Listed below are 14 crystals that contain cadmium together with their minimum direct gap and extinction coefficient at 193 nm, as calculated with r2SCAN using VASP 6.6.1.

| crystal | structure | minimum direct gap (eV) | extinction coefficient at 193 nm |
|---|---|---|---|
| CdSiP2 | P-4m2 | 0.8 | 2.800 |
| CdGeP2 | I-42d | 1.2 | 2.471 |
| CdCu2SiTe4 | Ama2 | 0.5 | 2.210 |
| CdCu2SiTe4 | I-42m | 0.7 | 2.043 |
| CdS | rock salt | 2.3 | 1.904 |
| CdCu2SiSe4 | I-42m | 0.7 | 1.788 |
| CdCu2GeSe4 | I-42m | 0.2 | 1.762 |
| CdCN2 | R-3m | 2.8 | 1.215 |
| Mg4ZnCdO6 | P-3m1 | 2.8 | 0.448 |
| NaCdF3 | cubic perovskite | 5.2 | 0.394 |
| Mg5CdO6 | P-6m2 | 2.2 | 0.373 |
| KCdF3 | cubic perovskite | 5.6 | 0.270 |
| RbCdF3 | cubic perovskite | 5.5 | 0.232 |
| CsCdF3 | cubic perovskite | 5.3 | 0.178 |

Crystals with a higher extinction coefficient at 193 nm tend to have a smaller minimum direct gap. One counterexample is CdGeP2, whose extinction coefficient at 193 nm of 2.471 is higher than that of CdCu2GeSe4 (1.762). Its minimum direct gap of 1.2 eV is nevertheless larger than the 0.2 eV found for CdCu2GeSe4.

The 4 crystals that contain fluorine have a mean extinction coefficient at 193 nm of 0.269, while the others average 1.701. When one element is exchanged for the next member further down its group, as in NaCdF3 0.394, KCdF3 0.270, RbCdF3 0.232, CsCdF3 0.178, the extinction coefficient at 193 nm drops each time.